### Calculated maximum gap near the Fermi level, distance to the site's neighbours and change in volume per atom for point defects in crystals that contain zirconium

This table records the maximum gap near the Fermi level, distance to the site's neighbours and change in volume per atom obtained for 21 point defects in crystals that contain zirconium. All values were calculated with PBE+D3(BJ) in VASP.

```
crystal	crystal structure	defect	max. gap near the Fermi level (eV)	mean distance to neighbours (Å)	change in volume (%)
ZrSn2Se5S	P3m1	Al-doped, cell of 36 atoms	0.24	2.591	-2.3
ZrS2	CdI2 type	Ga-doped, cell of 27 atoms	0.32	2.499	-1.9
ZrPCl	P3m1	S-doped, +0.8% biaxial strain in the (0001) plane, cell of 27 atoms	1.40	2.583	-1.4
ZrHf2Se4S2	Cm	Cl-doped, cell of 27 atoms	0.51	2.687	-0.6
ZrPtS4	P3m1	25% Cl	0.46	2.644	-0.5
ZrHfCl8	P2	S-doped, cell of 30 atoms	2.35	2.586	-0.3
ZrHf3Se4S4	P3m1	Cl-doped, cell of 36 atoms	0.56	2.683	-0.1
ZrO2	CdI2 type	5.56% N	2.49	2.176	-0.1
ZrSnSeS3	P3m1	P-doped, cell of 24 atoms	0.36	2.579	-0.1
Zr2HfSeS5	P3m1	Br-doped, cell of 36 atoms	0.50	2.779	0.0
ZrSe2	CdI2 type	Sb-doped, cell of 27 atoms	0.23	2.789	0.0
ZrHfSe2S2	P3m1	Cl-doped, +1% biaxial strain in the (0001) plane, cell of 24 atoms	0.36	2.675	0.4
ZrSnS4	P-3m1	Se-doped, cell of 36 atoms	0.81	2.687	0.7
ZrHfSnS6	P3m1	Se-doped, cell of 36 atoms	0.79	2.678	0.7
ZrSn4Se2S8	P3m1	8.33% Bi	0.21	2.782	0.9
ZrHf3S8	C2/m	12.5% Br	0.55	2.757	1.4
ZrSeS	P3m1	I-doped, cell of 27 atoms	0.48	2.965	1.5
ZrHf3Se2S6	Cm	I-doped, cell of 24 atoms	0.44	2.924	2.1
ZrCl4	P2/c	I-doped, cell of 30 atoms	2.85	2.925	2.7
ZrHf3Se3S5	Pm	I-doped, cell of 24 atoms	0.40	2.930	3.0
ZrTiS4	P-3m1	Bi-doped, cell of 24 atoms	0.24	2.672	4.2
```

No clear relation between maximum gap near the Fermi level and distance to the site's neighbours was seen in this table. Of all entries, the maximum gap near the Fermi level of I-doped ZrCl4 was largest (2.85 eV), and that of ZrSn4Se2S8 with 8.33% Bi was smallest (0.21 eV). Averaged over the 3 crystals that contain chlorine, the maximum gap near the Fermi level was 2.20 eV. For the remaining crystals the mean was 0.55 eV.